I computed the electron affinity, ionisation energy and band gap for 12 films with (010) faces with LDA, using VASP, and collect the results in the following table. I took the crystal structures from earlier relaxations with PBE.

```
crystal         crystal structure    film  electron affinity (eV)  ionisation energy (eV)  band gap (eV)
KYC4(010)                    C2/m   3.9 Å                     3.2                   6.157          2.974
AlH3(010)                    Pnnm   7.4 Å                     4.3                   6.935          2.663
Zn2CdSe2S(010)                 Cm   6.1 Å                     4.3                   5.993          1.683
Ga3Sb2As(010)                Imm2  12.9 Å                     4.5                   4.763          0.227
Cd4SeS3(010)                   Cm   8.5 Å                     4.6                   6.243          1.597
TiO2(010)                    Pnma   3.8 Å                     4.7                   8.131          3.430
Sn2Sb2Se5(010)                 Cm   8.9 Å                     4.8                   4.945          0.193
ScInS3(010)                    Cm   5.7 Å                     4.9                   6.057          1.176
GaInN2(010)                Pmc2_1  11.8 Å                     5.0                   5.463          0.461
NbVO5(010)                     Cm   9.3 Å                     5.5                   7.096          1.628
SiGeO4(010)                  Cmmm   9.3 Å                     6.1                   7.882          1.765
GeSnO4(010)                  Cmmm  10.0 Å                     6.7                   7.512          0.786
```

In most cases, the crystal with the higher ionisation energy also has the larger band gap. The tendency does not hold for GeSnO4(010) and KYC4(010): although the ionisation energy of GeSnO4(010) (7.512 eV) is higher than that of KYC4(010) (6.157 eV), the band gap of GeSnO4(010) (0.786 eV) is smaller than that of KYC4(010) (2.974 eV). Comparing Cd4SeS3(010) with Zn2CdSe2S(010) gives another exception: although Cd4SeS3(010) has the higher ionisation energy, 6.243 eV against 5.993 eV, its band gap (1.597 eV) is smaller than that of Zn2CdSe2S(010) (1.683 eV). In this table TiO2(010) has the largest band gap, 3.430 eV, and Sn2Sb2Se5(010) the smallest, 0.193 eV. For KYC4(010) the ionisation energy is 6.157 eV, for ScInS3(010) it is 6.057 eV, nearly the same value. The band gap, in contrast, is 2.974 eV for KYC4(010) and 1.176 eV for ScInS3(010).